For 15 point defects in crystals that contain sulfur, the defect formation energy, outward shift of the neighbours and maximum gap near the Fermi level were calculated with r2SCAN using the unnamed plane-wave code, and the results are collected in the table below.

```
crystal,crystal structure,defect,defect formation energy (eV),mean outward shift of neighbours (Å),max. gap near the Fermi level (eV)
ZnCd2Hg2S5,Cm,"Cd-on-Hg antisite (site 1 of 2), cell of 50 atoms",-1.2,-0.02,0.9
AlCuSeS,Cm,"S-on-Se antisite, −2.25% biaxial strain in the (11-20) plane, cell of 36 atoms",-0.3,-0.04,0.3
ZrHfSO3,Pmm2,"Hf-on-Zr antisite, cell of 24 atoms",0.0,-0.02,2.5
Cd2SeS,I-42d,"Se-on-S antisite, cell of 40 atoms",0.1,0.09,1.2
Ga2In2Te5S,Cm,"Te vacancy (next to 2 In), cell of 29 atoms",0.9,-0.51,0.2
GeS,–,"S-on-Ge antisite, sheet, cell of 32 atoms",1.2,0.22,1.7
ZnS,zinc blende,"S vacancy, cell of 31 atoms",2.2,-0.31,2.6
Cd3Hg2S5,R3m,"S-on-Hg antisite (site 2 of 2), cell of 30 atoms",2.3,-0.03,0.7
SnPbTeS,R3m,"S vacancy, cell of 27 atoms",2.3,-0.06,0.3
KAuS,Cmcm,"S vacancy, cell of 23 atoms",2.5,-0.23,2.5
GaCuSeS,Cc,"Se vacancy, +0.75% biaxial strain in the (001) plane, cell of 31 atoms",2.7,0.04,0.9
TiSn3SeS7,–,"Sn vacancy (next to 5 S and 1 Se), sheet, cell of 35 atoms",3.5,-0.03,0.5
Zn3Cd4SeS6,R3m,"S vacancy (site 5 of 6), cell of 41 atoms",4.2,-0.15,1.1
W4S3O5,–,"O vacancy (site 4 of 4), sheet, cell of 35 atoms",4.5,-0.01,1.0
WSeS,–,"S-on-W antisite, sheet, cell of 36 atoms",5.6,0.08,0.5
```

No clear trend links the maximum gap near the Fermi level to the outward shift of the neighbours across this set. In terms of maximum gap near the Fermi level, the extremes are the S vacancy in ZnS (2.6 eV) and the Te vacancy in Ga2In2Te5S (0.2 eV). Defect energies are given for neutral defects, with atoms exchanged with the pure elements.